This table collects band gap and density for 8 crystals of two elements, all obtained from GFN1-xTB calculations in tblite.

| crystal | band gap (eV) | density (g/cm³) |
|---|---|---|
| TiS2 (Pa-3) | 0.00 | 3.752 |
| Ag2Br3 (R-3c) | 0.00 | 5.538 |
| Ge15Sn (P3m1) | 0.00 | 5.065 |
| SiC11 (P-6m2) | 0.00 | 2.231 |
| Ag2Cl3 (R-3c) | 0.00 | 4.566 |
| Si9Ge5 (C2) | 0.34 | 3.205 |
| ZrS2 (Fd-3m) | 0.80 | 3.488 |
| Si2C (P-3m1) | 0.00 | 2.365 |

Of all entries, Ag2Br3 has the highest density (5.538 g/cm³). The lowest belongs to SiC11 (2.231 g/cm³). The data give no clear link between the band gap and the density. Averaged over the 3 crystals that contain silicon, the density is 2.600 g/cm³. Over the remaining crystals it is 4.482 g/cm³.